Table of defect formation energy and density of states near the Fermi level for point defects in crystals that contain nickel

The following table holds calculated defect formation energy and density of states near the Fermi level for 14 point defects in crystals that contain nickel. We run all calculations with r2SCAN in VASP.

```
crystal        crystal structure                                                             defect  defect formation energy (eV)  DOS within 0.4 eV of the Fermi level (states/eV per atom)
Al3NiCuPt                   P4mm                                Al-on-Ni antisite, cell of 24 atoms                           2.1                                                       0.25
CoNiPt2Si4                    Pm  Co-on-Pt antisite (next to 2 Co, 2 Pt and 6 Si), cell of 32 atoms                           0.7                                                       0.26
Ni2Si3                  P6_3/mmc                                       Ni vacancy, cell of 39 atoms                           1.3                                                       0.27
CoNi3MoSi7                   R3m                                  Co interstitial, cell of 37 atoms                          −0.5                                                       0.36
NiSb2                       Pnnm                                       Ni vacancy, cell of 23 atoms                           1.8                                                       0.43
Nb2Al3Ni                P6_3/mmc                                Al-on-Nb antisite, cell of 36 atoms                           1.6                                                       0.48
SrGa2NiPt                 P4/nmm                  Ni-on-Ga antisite (4-fold site), cell of 30 atoms                           1.4                                                       0.52
Ti2Al2NiCu2Ir              P-4m2                  Ni-on-Cu antisite (site 2 of 2), cell of 32 atoms                          −0.5                                                       0.56
Co5NiS8                    F-43m                         Co vacancy (6-fold site), cell of 27 atoms                           2.6                                                       0.57
SrNi2Ge                 P6_3/mmc                                Ni-on-Ge antisite, cell of 32 atoms                           1.7                                                       0.61
NiCu9Pt2                    Cmmm                  Ni-on-Cu antisite (site 2 of 4), cell of 24 atoms                           0.3                                                       0.63
TlNi2Se2                  I4/mmm                                Se-on-Tl antisite, cell of 25 atoms                           1.4                                                       0.88
LaMgNi4                    F-43m                                       La vacancy, cell of 23 atoms                           2.6                                                       0.94
NiRu                        R-3m                                       Ru vacancy, cell of 31 atoms                           1.5                                                       1.38
```

Of all crystals in the table, the Ru vacancy in NiRu has the highest density of states near the Fermi level (1.38 states/eV per atom) and the Al-on-Ni antisite in Al3NiCuPt the lowest (0.25 states/eV per atom). In this table, defect formation energy and density of states near the Fermi level show no clear relation. Each defect is neutral, and its energy counts atoms exchanged with the pure elements.